### Table of surface energy and mean nearest-neighbour distance for films with (100) faces that contain lead

These are my PET-OMat-S results from UPET for 14 films with (100) faces that contain lead, listing the surface energy and mean nearest-neighbour distance of each.

| crystal | crystal structure | film | surface energy (J/m²) | mean nearest-neighbour distance (Å) |
|---|---|---|---|---|
| Si2PbC3(100) | Imm2 | 6.5 Å | 1.919 | 1.894 |
| Y2Pd2Pb(100) | P4/mbm | 3.9 Å | 1.101 | 2.896 |
| YScPb(100) | I4/mmm | 4.5 Å | 0.973 | 3.059 |
| Lu2Pd2Pb(100) | P4/mbm | 11.5 Å | 0.959 | 2.872 |
| CaMn2Pb2(100) | I4/mmm | 9.0 Å | 0.671 | 2.911 |
| BaSn2PbO6(100) | I-42m | 5.8 Å | 0.652 | 2.119 |
| La3Pb7(100) | Cmmm | 4.8 Å | 0.613 | 3.321 |
| Pb4TeSeS2(100) | C2/m | 7.0 Å | 0.535 | 2.777 |
| Li2GePbS4(100) | I-42m | 9.7 Å | 0.350 | 2.378 |
| Pb5TeSe4(100) | C2/m | 12.6 Å | 0.319 | 2.932 |
| GaSn2Pb2(100) | P2/c | 6.1 Å | 0.261 | 2.913 |
| PbSnS2(100) | C2/m | 20.6 Å | 0.214 | 2.717 |
| Sn4PbSe5(100) | I4/mmm | 8.5 Å | 0.175 | 2.826 |
| CsPbBr3(100) | I4/mcm | 8.3 Å | 0.081 | 3.049 |

The surface energy tells you little about the mean nearest-neighbour distance in this table. I don't see a consistent pattern.